## Worked example with films with (001) faces that contain indium: density of states near the Fermi level and mean nearest-neighbour distance

The table below lists the density of states near the Fermi level and mean nearest-neighbour distance of 11 films with (001) faces that contain indium, all calculated with PBE in Quantum ESPRESSO 7.5.

| crystal | crystal structure | film | DOS within 0.2 eV of the Fermi level (states/eV per atom) | mean nearest-neighbour distance (Å) |
|---|---|---|---|---|
| In4Au3Sn8(001) | – | 10 Å, In at the surface | 0.436 | 2.7928 |
| In2AuSn2(001) | C2/m | 19.1 Å | 0.497 | 2.9774 |
| InSn2(001) | P2_1 | 9.0 Å | 0.452 | 2.9745 |
| In(001) | bcc | 11.5 Å | 0.543 | 3.2662 |
| InP(001) | rock salt | 8.2 Å | 0.606 | 2.7303 |
| In2Ni3Bi2(001) | C2/m | 10.4 Å | 0.677 | 2.6050 |
| ScIn2S3(001) | – | 8 Å, In at the surface | 0.921 | 2.6456 |
| InTe(001) | rock salt | 18.9 Å | 0.470 | 3.0982 |
| Ga3In3Bi4As2(001) | – | 15 Å, As at the surface | 0.389 | 2.9316 |
| In2B(001) | Pnnm | 7.6 Å | 0.284 | 2.3022 |
| Ga3In3Bi4P2(001) | – | 15 Å, P at the surface | 0.423 | 2.8939 |

Next, look at density of states near the Fermi level against mean nearest-neighbour distance. Here the values do not follow any clear pattern. Looking down the column, ScIn2S3(001) has the highest density of states near the Fermi level in the table (0.921 states/eV per atom), while In2B(001) has the lowest (0.284 states/eV per atom).